## Change in volume per atom and maximum gap near the Fermi level of point defects in crystals that contain sulfur

Using GPAW with PBE+D3(BJ), we obtained the change in volume per atom and maximum gap near the Fermi level of 13 point defects in crystals that contain sulfur, listed below.

| crystal | crystal structure | defect | change in volume (%) | max. gap near the Fermi level (eV) |
|---|---|---|---|---|
| WS2 | R3m | 12.5% Sb | 2.45 | 0.694 |
| WMoS4 | P-3m1 | 4.17% Cl | -0.30 | 0.426 |
| MoSeS | R3m | 25% Cl | -1.45 | 0.518 |
| WMoSe2S2 | Pm | 12.5% Cl | -1.23 | 0.622 |
| Ga2SeS | P3m1 | 4.17% Zn | -0.80 | 0.780 |
| Al4Se3S | P3m1 | 25% Sn | 0.93 | 0.745 |
| W2SeS3 | R3m | Sb-doped, cell of 24 atoms | 1.69 | 0.691 |
| LiGaS2 | R3m | 12.5% Br | 6.73 | 0.487 |
| Mo2Se3S | P3m1 | Re-doped, cell of 24 atoms | -1.36 | 0.516 |
| SnS2 | CdI2 type | Ga-doped, cell of 27 atoms | -3.74 | 1.038 |
| HfS2 | CdI2 type | Cl-doped, −3% biaxial strain in the (0001) plane, cell of 27 atoms | 0.47 | 0.687 |
| In2SeS | P6_3mc | Ga-doped, cell of 32 atoms | -1.03 | 0.616 |
| ZrHf2S6 | P-3m1 | Cl-doped, cell of 36 atoms | -0.08 | 0.677 |

Here the maximum gap near the Fermi level and the change in volume per atom appear largely unrelated.